For 10 films with (10-10) faces, the minimum direct gap and electron affinity were calculated with r2SCAN using VASP 6.6.1, and the results are collected in the following table.

<table>
<tr><th>crystal</th><th>crystal structure</th><th>film</th><th>minimum direct gap (eV)</th><th>electron affinity (eV)</th></tr>
<tr><td>HgSe(10-10)</td><td>P3_121</td><td>9.8 Å</td><td>1.538</td><td>4.565</td></tr>
<tr><td>Cd2SeS(10-10)</td><td>P6_3mc</td><td>7.3 Å</td><td>1.473</td><td>4.449</td></tr>
<tr><td>BP(10-10)</td><td>wurtzite</td><td>13.8 Å</td><td>1.679</td><td>4.420</td></tr>
<tr><td>Ga2InP3(10-10)</td><td>P6_3mc</td><td>10.2 Å</td><td>1.346</td><td>3.908</td></tr>
<tr><td>GaP(10-10)</td><td>wurtzite</td><td>10.0 Å</td><td>1.799</td><td>3.792</td></tr>
<tr><td>ZnSe(10-10)</td><td>wurtzite</td><td>13.8 Å</td><td>2.160</td><td>3.775</td></tr>
<tr><td>GaAs(10-10)</td><td>wurtzite</td><td>6.9 Å</td><td>1.523</td><td>3.761</td></tr>
<tr><td>Al5GaN6(10-10)</td><td>P31m</td><td>9.4 Å</td><td>3.359</td><td>2.654</td></tr>
<tr><td>CaAs(10-10)</td><td>P-62m</td><td>4.5 Å</td><td>0.408</td><td>2.461</td></tr>
<tr><td>Na3P(10-10)</td><td>P6_3/mmc</td><td>4.3 Å</td><td>0.223</td><td>2.002</td></tr>
</table>

Comparing electron affinity with minimum direct gap across the table reveals no clear pattern. The 3 crystals that contain selenium have a mean electron affinity of 4.263 eV, the others one of 3.285 eV.